The density and lattice parameter a given here for 9 crystals with the rock-salt structure that contain antimony are results of SevenNet-l3i5 calculations run in SevenNet. The mean atomic mass is fixed by the formula of each crystal.

```
crystal,density (g/cm³),mean atomic mass (u),a (Å)
NdSb,6.732,133.0,4.53
ScSb,5.410,83.4,5.89
InSb,6.777,118.3,6.14
ErSb,8.226,144.5,6.16
HoSb,8.066,143.3,6.18
SnSb,6.729,120.2,6.19
YSb,5.832,105.3,6.21
SbTe,6.508,124.7,6.34
LaSb,6.172,130.3,6.55
```

The mean atomic mass and the density tend to rise together across the table. Compared with InSb, LaSb goes against the tendency. Its mean atomic mass is higher (130.3 u against 118.3 u), but its density is lower (6.172 g/cm³ against 6.777 g/cm³). One might expect LaSb to be denser, because its atoms are heavier. They also take up more room, however. The volume per atom is 35.1 Å³ for LaSb and 29.0 Å³ for InSb. With density given by mass over volume per atom, this makes LaSb the less dense of the two. ErSb has the highest density in the set, 8.226 g/cm³, while ScSb has the lowest density, 5.410 g/cm³.